Volume per atom and density of crystals of four elements

The table listed the volume per atom and density of 6 crystals of four elements, calculated with PBEsol in VASP 6.6.1. Calculations of this kind did not show whether all of these crystals can be made, and some of them exist only on paper.

```
crystal     structure  volume per atom (Å³)  density (g/cm³)
Sc2AlFeO6        C2/m                  10.1            4.404
AlGa5PN5         P3m1                  12.4            5.304
AlGaSb2N4        P3m1                  14.3            5.750
Si2SnPbO8          Pm                  10.4            6.807
Lu6ZnPbC2      P4/mmm                  20.7           10.783
Ag4AuPdSn2         Pm                  17.7           11.413
```

The table showed a tendency for crystals of higher density to have a larger volume per atom. An exception was Si2SnPbO8: its density of 6.807 g/cm³ was higher than the 5.304 g/cm³ of AlGa5PN5, yet its volume per atom, 10.4 Å³, was smaller than that of AlGa5PN5, 12.4 Å³. For the densities, the mean atomic mass (in u) was divided by the volume per atom (in Å³), and the result was multiplied by 1.6605 to convert it to g/cm³. For the 3 crystals that contain aluminium, the mean volume per atom came to 12.3 Å³. The remaining crystals averaged 16.3 Å³.